Computed elastic constant C11, density and elastic constant C44 of crystals of space group P4/mmm that contain molybdenum

The following table summarizes calculated elastic constant C11, density and elastic constant C44 for 11 crystals of space group P4/mmm that contain molybdenum. The calculations employed PET-OMat-S as implemented in UPET.

\begin{tabular}{lrrr}
\hline
crystal & C11 (GPa) & density (g/cm³) & C44 (GPa) \\
\hline
NbMo3 & 347.0 & 9.7 & 72.28 \\
W3MoO12 & 570.6 & 6.1 & 67.82 \\
NbMoGe4 & 234.0 & 8.3 & 121.37 \\
AlCu2Mo & 240.5 & 7.8 & 132.13 \\
Ti2VMoSi8 & 203.6 & 4.7 & 157.76 \\
TiMoN2 & 408.4 & 7.2 & 40.75 \\
Ti3Rh2Mo & 231.2 & 8.1 & 50.75 \\
PdRuMo2 & 180.6 & 10.6 & 79.96 \\
Ti2NbAl12Mo & 187.7 & 4.0 & 90.95 \\
Al5CuWMo & 255.7 & 6.7 & 98.71 \\
KGdMo2O6 & 201.3 & 6.1 & 52.01 \\
\hline
\end{tabular}

The elastic constant C11 ranges from 180.6 GPa for PdRuMo2 to 570.6 GPa for W3MoO12. The elastic constant C44 and the elastic constant C11 do not appear to be correlated in any systematic way for these crystals.